This entry collects calculated values of the maximum zone-centre phonon frequency without LO shift and mean nearest-neighbour distance for 6 crystals that contain silicon. All calculations were carried out in Quantum ESPRESSO at the rev-vdW-DF2 level.

```
crystal	max. phonon at Γ, no LO shift (cm⁻¹)	mean nearest-neighbour distance (Å)
GeSiC2 (P-6m2)	913.0	1.8288
Si3SnO6 (R3)	663.5	1.8596
Si3H (P-3m1)	2124.3	1.9337
SiSnC2 (P-6m2)	894.0	1.9563
AlSiPS (P3m1)	516.3	2.3069
AlSiTe (R-3m)	472.3	2.5111
```

The largest mean nearest-neighbour distance in the table belongs to AlSiTe (2.5111 Å), the smallest to GeSiC2 (1.8288 Å). In general, a higher maximum zone-centre phonon frequency without LO shift goes together with a smaller mean nearest-neighbour distance in this set, although the relation is not strict. An exception is Si3H compared with GeSiC2: its maximum zone-centre phonon frequency without LO shift is higher, 2124.3 cm⁻¹ against 913.0 cm⁻¹, yet its mean nearest-neighbour distance, 1.9337 Å, is larger than the 1.8288 Å of GeSiC2.